### Fermi velocity and density of states near the Fermi level in crystals of the CsCl type

Here we look at 10 crystals of the CsCl type. The table shows their Fermi velocity and density of states near the Fermi level. We calculated these values with revTPSS, using VASP. The structures used here were not relaxed with the same method. They were relaxed beforehand with r2SCAN. The mean atomic mass is not a calculated result. It follows directly from the chemical formula.

```
crystal	mean Fermi velocity (×10⁵ m/s)	DOS within 0.2 eV of the Fermi level (states/eV per atom)	mean atomic mass (u)
TiCo	3.87	0.75	53.4
CuIr	3.09	1.78	127.9
PdRu	4.89	1.08	103.7
AlCu	8.84	0.32	45.3
ZnCu	12.91	0.25	64.5
SiSn	14.00	0.54	73.4
MnCo	3.49	0.81	56.9
AlCo	3.11	0.44	43.0
InCu	10.55	0.41	89.2
CoRu	3.35	1.77	80.0
```

The Fermi velocity and the density of states near the Fermi level tend to move in opposite directions. Where the Fermi velocity is higher, the density of states near the Fermi level is usually lower. A few crystals may not follow this. Not every crystal follows this trend. Compare PdRu with AlCo. PdRu has the higher Fermi velocity of the two, 4.89 ×10⁵ m/s against 3.11 ×10⁵ m/s. Yet its density of states near the Fermi level is higher, 1.08 states/eV per atom against 0.44 states/eV per atom. CuIr and AlCo make an instructive pair. The Fermi velocity is 3.09 ×10⁵ m/s for CuIr and 3.11 ×10⁵ m/s for AlCo. The density of states near the Fermi level, however, is 1.78 states/eV per atom for CuIr and 0.44 states/eV per atom for AlCo.